# Band gaps for a set of crystals that contain zinc

The table below lists the band gaps of 11 crystals that contain zinc, as calculated with AM05 in Quantum ESPRESSO. Prior to these calculations, all structures were relaxed with r2SCAN. Unlike the other quantities, the mean atomic mass is not calculated but derived from the chemical formula.

| crystal | band gap (eV) | mean atomic mass (u) |
|---|---|---|
| Mg3Ti2ZnSi2O12 (P1) | 3.49 | 24 |
| Mg3ZnSi2Ge2O12 (P1) | 3.16 | 27 |
| MgZn3Cl8 (Immm) | 2.89 | 42 |
| InGaZnO4 (R3m) | 1.23 | 45 |
| Zn5Se2S3 (R3m) | 1.43 | 58 |
| TaZn2N3 (Cmc2_1) | 2.28 | 59 |
| Zn2SeS (R3m) | 1.41 | 60 |
| Zn5TeSeS3 (Imm2) | 1.08 | 63 |
| Zn2BeHg3S6 (Cm) | 0.51 | 78 |
| ZnBiS (Pnma) | 0.00 | 102 |
| MgZnCd2Te4 (Pm) | 0.97 | 103 |

The band gap and the mean atomic mass move in opposite directions in most cases, though not in every pair of crystals. TaZn2N3 departs from this trend. Its band gap is larger than that of InGaZnO4 (2.28 eV against 1.23 eV), yet its mean atomic mass is higher (59 u against 45 u). Within this set, the largest band gap belongs to Mg3Ti2ZnSi2O12 (3.49 eV), while the smallest band gap is found for ZnBiS (0.00 eV). Separating out the 4 crystals that contain magnesium gives a mean band gap of 2.63 eV for this group and 1.13 eV for the others.